Calculations with MACE-MPA-0, carried out in MACE, provided the mean nearest-neighbour distance and formation energy of the 13 crystals that contain gallium given in the table.

| crystal | mean nearest-neighbour distance (Å) | formation energy (eV/atom) |
|---|---|---|
| Sc3GaO6 (R3) | 2.028 | -3.2276 |
| ScGaP2O8 (P-4) | 1.605 | -2.6530 |
| Li2Ga2SiGe3O12 (P1) | 1.774 | -2.1129 |
| ZrGa2PbO6 (R32) | 2.048 | -2.0568 |
| GaCd2AgO4 (Aem2) | 2.016 | -1.2030 |
| Sc2AlGa3P3N3 (Cm) | 2.066 | -0.7977 |
| NdGaGe (P-6m2) | 2.722 | -0.7101 |
| GaInBi2S6 (P-6m2) | 2.563 | -0.3857 |
| Ga4CdAs4Se (R3m) | 2.504 | -0.3837 |
| AlGaIn2As4 (R3m) | 2.530 | -0.2998 |
| Ga5SbAs4P2 (R3) | 2.443 | -0.2420 |
| Mn5Al2Ga3 (C2/m) | 2.631 | -0.2133 |
| AlGa3Sb4 (P3m1) | 2.682 | -0.1682 |

The formation energy ranges from -3.2276 eV/atom for Sc3GaO6 to -0.1682 eV/atom for AlGa3Sb4. The mean nearest-neighbour distances and formation energies in the table are broadly correlated: crystals with a larger mean nearest-neighbour distance mostly show a higher formation energy. Counter to this tendency, the formation energy of NdGaGe (-0.7101 eV/atom) is lower than that of Ga5SbAs4P2 (-0.2420 eV/atom), even though the mean nearest-neighbour distance of NdGaGe is larger (2.722 Å vs 2.443 Å). The mean formation energy amounts to -2.2507 eV/atom for the 5 crystals that contain oxygen and to -0.4001 eV/atom for all other crystals in the table. ZrGa2PbO6 and Sc2AlGa3P3N3 have nearly the same mean nearest-neighbour distance (2.048 Å and 2.066 Å), but their formation energies differ clearly (-2.0568 eV/atom and -0.7977 eV/atom).